**Gap between filled and empty levels and maximum atomic spin moment computed for manganese-doped crystals**

The table lists gap between filled and empty levels and maximum atomic spin moment for 10 manganese-doped crystals, calculated with HSE06 in the unnamed code. The crystal structures had been relaxed with r2SCAN before these calculations.

| crystal | crystal structure | defect | gap between filled and empty levels (eV) | max. spin moment of an atom (μB) |
|---|---|---|---|---|
| CdTe | wurtzite | Mn-doped, cell of 36 atoms | 1.62 | 4.608 |
| YGa2N3 | P3m1 | Mn-doped, cell of 24 atoms | 0.00 | 3.482 |
| RuS2 | Pnnm | Mn-doped, cell of 24 atoms | 1.52 | 1.149 |
| InGaZnO4 | R3m | Mn-doped, cell of 49 atoms | 2.39 | 3.616 |
| Ba2LaRuO6 | P-1 | Mn-doped, cell of 40 atoms | 0.36 | 2.836 |
| SrTiO3 | I4/mcm | Mn-doped, cell of 40 atoms | 2.85 | 2.712 |
| BiFeO3 | R3c | Mn-doped, cell of 30 atoms | 2.65 | 3.928 |
| SnO2 | P4_2/mnm | Mn-doped, cell of 24 atoms | 2.52 | 2.841 |
| Cu2AgPS4 | I-42m | Mn-doped, cell of 32 atoms | 0.52 | 3.902 |
| InS | Pnnm | Mn-doped, cell of 32 atoms | 0.70 | 4.271 |

In this set, maximum atomic spin moment shows no clear dependence on gap between filled and empty levels. The gap between filled and empty levels is largest for Mn-doped SrTiO3 at 2.85 eV and smallest for Mn-doped YGa2N3 at 0.00 eV. The 5 crystals that contain oxygen have a mean gap between filled and empty levels of 2.15 eV, the others one of 0.87 eV.